**Thallium-doped crystals that contain silicon: distance to the site's neighbours and change in volume per atom**

For 6 thallium-doped crystals that contain silicon the table gives distance to the site's neighbours and change in volume per atom. The numbers were calculated with PBEsol, run in the unnamed code.

| crystal | crystal structure | defect | mean distance to neighbours (Å) | change in volume (%) |
|---|---|---|---|---|
| CdCuAgSiS4 | I-4 | Tl-doped, cell of 32 atoms | 2.73 | 1.5 |
| SiN2 | Pa-3 | Tl-doped, cell of 48 atoms | 2.15 | 4.0 |
| SiGeSn | P3m1 | Tl-doped, cell of 24 atoms | 2.61 | 0.0 |
| WSi2 | P6_222 | Tl-doped, cell of 27 atoms | 2.72 | 3.1 |
| SiSn6O8 | F-43m | Tl-doped, cell of 30 atoms | 2.36 | −1.1 |
| ZnCdSi2As4 | I-4 | Tl-doped, cell of 40 atoms | 2.69 | 1.3 |

The largest distance to the site's neighbours belongs to Tl-doped CdCuAgSiS4, at 2.73 Å, and the smallest distance to the site's neighbours to Tl-doped SiN2, at 2.15 Å. In this table, change in volume per atom and distance to the site's neighbours show no clear relation.